Below you'll find band gaps of 17 crystals of space group R3 that contain germanium, as calculated with HSE06 in VASP. Before these runs, all structures were relaxed with PBEsol. Mean atomic mass in the table comes from the formula, not from the calculations.

| crystal | mean atomic mass (u) | band gap (eV) |
|---|---|---|
| Ru3MoGe4 | 86.2 | 0.00 |
| MnRu3Ge4 | 81.1 | 0.00 |
| Co4Si3Ge | 49.1 | 0.00 |
| Mg2SiGeSe6 | 62.3 | 0.70 |
| Ba3Al3SiGe2H3 | 55.8 | 1.15 |
| Cd2GePbO6 | 60.1 | 1.33 |
| Cd2GeSnO6 | 51.2 | 2.56 |
| Zn2Cd2GeSn3O12 | 48.8 | 3.03 |
| Mg2Ge2N3Cl3 | 34.2 | 3.10 |
| Zn2GeSnO6 | 41.8 | 3.23 |
| ZnCdGeSnO6 | 46.5 | 3.23 |
| Zn2Cd2Ge3SnO12 | 44.2 | 3.45 |
| ZnCdGe2O6 | 41.9 | 3.75 |
| TiZn2GeO6 | 34.7 | 4.32 |
| Mg2TiGeO6 | 26.5 | 4.77 |
| MgZnGe2O6 | 33.1 | 4.90 |
| Mg2SiGeO6 | 24.5 | 6.53 |

Similar mean atomic mass doesn't guarantee similar band gap. For Co4Si3Ge and Zn2Cd2GeSn3O12, the mean atomic mass is 49.1 u and 48.8 u, while the band gap is 0.00 eV and 3.03 eV. In general, a higher mean atomic mass goes with a smaller band gap in this table. An exception shows up with Cd2GePbO6, whose mean atomic mass of 60.1 u is higher than that of Co4Si3Ge (49.1 u). Its band gap, 1.33 eV, is nonetheless larger than the 0.00 eV of Co4Si3Ge. If you take the 11 crystals that contain oxygen, their band gap averages 3.74 eV, while the rest come to 0.82 eV.